This table holds 7 crystals that contain hydrogen. The effective electron mass and density shown for each were calculated with MS2 in GPAW 26.7.0.

```
crystal  structure  electron mass (mₑ)  density (g/cm³)
SrGaSiH       P3m1                0.28             4.11
SrAlGeH       P3m1                0.33             4.03
Na4HI3       Pm-3m                0.44             3.19
Na2HI       P4/mmm                0.44             2.65
Na4H3I       Pm-3m                0.52             2.06
NaH      rock salt                0.48             1.47
Na3LiH4      Pm-3m                0.63             1.35
```

I see a tendency for effective electron mass and density to move in opposite directions, with some exceptions. Compare Na4H3I with NaH: with effective electron mass values of 0.52 mₑ and 0.48 mₑ, the effective electron mass of Na4H3I is larger. Its density, however, is higher, at 2.06 g/cm³ against 1.47 g/cm³. The largest effective electron mass in the table belongs to Na3LiH4 (0.63 mₑ), the smallest to SrGaSiH (0.28 mₑ).